My calculations with rSCAN in VASP gave the ionisation energy, electron affinity and minimum direct gap of the 11 single layers shown in the table. The crystal structures used here had already been relaxed with PBE.

| crystal | ionisation energy (eV) | electron affinity (eV) | minimum direct gap (eV) |
|---|---|---|---|
| H3OF | 9.36 | 1.4 | 8.0 |
| H3ClO | 8.39 | 1.8 | 6.7 |
| PbO | 4.80 | 1.9 | 2.9 |
| H3BrO | 7.88 | 2.0 | 6.0 |
| Cd2PI | 4.49 | 3.6 | 0.9 |
| ScSbTe2Se | 5.55 | 4.3 | 1.3 |
| SbAsTe2Se | 4.78 | 4.3 | 0.7 |
| GaSbTe2Se | 5.26 | 4.4 | 1.2 |
| InSbTe2Se | 5.24 | 5.0 | 0.2 |
| Zr2PtSnSe8 | 5.97 | 5.4 | 0.6 |
| Zr2PtSnS8 | 6.78 | 5.6 | 1.3 |

Crystals with a larger electron affinity mostly have a smaller minimum direct gap, though this is a tendency and not a strict rule. An example that breaks the pattern is Zr2PtSnS8 compared with SbAsTe2Se. Its electron affinity (5.6 eV) is larger than that of SbAsTe2Se (4.3 eV), and still its minimum direct gap (1.3 eV) is larger than the 0.7 eV of SbAsTe2Se. At the top of the range for minimum direct gap is H3OF with 8.0 eV, and at the bottom is InSbTe2Se with 0.2 eV.